# Volume per atom and maximum zone-centre phonon frequency without LO shift of crystals that contain barium

For 11 crystals that contain barium I give here the volume per atom and maximum zone-centre phonon frequency without LO shift. The values come from my own calculations with LDA, run in SIESTA. Mean atomic masses are taken from the formula of each crystal. They are not calculated results.

```
crystal    structure  mean atomic mass (u)  volume per atom (Å³)  max. phonon at Γ, no LO shift (cm⁻¹)
BaS        rock salt                  84.7                 31.19                                156.82
BaPb2P2        P-3m1                 122.7                 28.90                                218.39
Ba2ZrS4       I4/mmm                  70.6                 26.49                                390.14
BaBiClO2        Cmcm                  82.8                 20.84                                555.75
Ba2LiBrO6      Fm-3m                  45.7                 12.51                                597.62
BaPbO3           R3m                  78.5                 15.69                                598.68
BaSiSO6        F-43m                  32.6                 10.46                                668.63
KBa2BrO6       Fm-3m                  49.0                 14.32                                679.46
BaSnSO6        F-43m                  42.7                 12.20                                742.75
Ba2TiPbO6     P4/mmm                  62.6                 13.87                                749.73
BaSrW2O8         I-4                  60.1                 14.86                                935.20
```

On the whole, the volume per atom is smaller where the maximum zone-centre phonon frequency without LO shift is higher. BaSrW2O8 has a higher maximum zone-centre phonon frequency without LO shift than BaSiSO6 (935.20 cm⁻¹ against 668.63 cm⁻¹), yet its volume per atom is larger: 14.86 Å³ against 10.46 Å³.